Calculated density and lattice parameter a of crystals of the CsCl type

Every value in the table below is a calculated one: UPET 0.3.1 was used with PET-OMat-S to obtain the density and lattice parameter a of 16 crystals of the CsCl type.

| crystal | density (g/cm³) | a (Å) |
|---|---|---|
| NiPd | 10.41 | 2.975 |
| CoMo | 9.56 | 2.997 |
| TaSi | 11.07 | 3.153 |
| TiMo | 7.57 | 3.160 |
| MgPt | 11.48 | 3.166 |
| ZnAl | 4.73 | 3.189 |
| ZrCo | 7.66 | 3.193 |
| AgPt | 15.11 | 3.217 |
| GdCu | 8.51 | 3.506 |
| ErZn | 8.74 | 3.536 |
| ZrIn | 7.61 | 3.555 |
| YZn | 5.59 | 3.579 |
| TlCl | 6.72 | 3.898 |
| TlI | 6.98 | 4.287 |
| RbI | 3.88 | 4.494 |
| CsI | 4.22 | 4.675 |

AgPt stands out with the highest density in the table (15.11 g/cm³), while the lowest density belongs to RbI (3.88 g/cm³). If you sort the table by density, you will find that a higher density generally means a smaller lattice parameter a. One exception is worth pointing out: ZrIn has a higher density than ZnAl (7.61 g/cm³ against 4.73 g/cm³), but its lattice parameter a is larger, 3.555 Å compared with 3.189 Å. If we separate out the 3 crystals that contain iodine, their density averages 5.03 g/cm³, against 8.83 g/cm³ for the others.